Table of work function, surface energy and density of states near the Fermi level for films with (100) faces

Listed below are the work function, surface energy and density of states near the Fermi level of 13 films with (100) faces. All values were obtained from PBE calculations in Quantum ESPRESSO 7.5.

| crystal | crystal structure | film | work function (eV) | surface energy (J/m²) | DOS within 0.2 eV of the Fermi level (states/eV per atom) |
|---|---|---|---|---|---|
| TaV(100) | P2_1/m | 11.0 Å | 3.738 | 2.598 | 1.583 |
| TaNbAsP(100) | Imm2 | 8.4 Å | 4.635 | 2.400 | 0.672 |
| Al4CuRu(100) | I422 | 6.0 Å | 4.272 | 1.621 | 0.671 |
| YSi(100) | Cmcm | 4.3 Å | 3.622 | 1.550 | 0.663 |
| ZrTiSi2Ge2(100) | C2 | 6.6 Å | 4.091 | 1.500 | 0.590 |
| NbWSi4(100) | C2/m | 8.0 Å | 4.278 | 2.032 | 0.580 |
| LaNiBN(100) | P4/nmm | 5.6 Å | 2.940 | 1.529 | 0.524 |
| TaNbTeC(100) | Imm2 | 6.4 Å | 3.844 | 0.790 | 0.522 |
| NiPtGe2(100) | Pmn2_1 | 7.3 Å | 4.618 | 1.221 | 0.516 |
| W3Si4Ge2(100) | C2/m | 16.0 Å | 4.528 | 2.078 | 0.509 |
| BaPd2As2(100) | I4/mmm | 9.0 Å | 3.717 | 0.621 | 0.462 |
| IrSnO4(100) | Cmmm | 6.6 Å | 6.123 | 1.200 | 0.423 |
| Al2Cu(100) | C2/m | 20.1 Å | 4.202 | 0.849 | 0.337 |

- A higher density of states near the Fermi level is mostly accompanied by a higher surface energy in this table.
- One deviation concerns ZrTiSi2Ge2(100) and W3Si4Ge2(100): with 0.590 states/eV per atom against 0.509 states/eV per atom, ZrTiSi2Ge2(100) has the higher density of states near the Fermi level, yet its surface energy, 1.500 J/m², is lower than the 2.078 J/m² of W3Si4Ge2(100).
- Among the listed crystals, the density of states near the Fermi level is highest for TaV(100) (1.583 states/eV per atom) and lowest for Al2Cu(100) (0.337 states/eV per atom).
- Grouping the table by whether the crystals contain tantalum gives a mean density of states near the Fermi level of 0.926 states/eV per atom for those 3 crystals and 0.527 states/eV per atom for the others.
- A similar density of states near the Fermi level does not imply a similar surface energy, as seen for TaNbAsP(100) (0.672 states/eV per atom, 2.400 J/m²) and YSi(100) (0.663 states/eV per atom, 1.550 J/m²).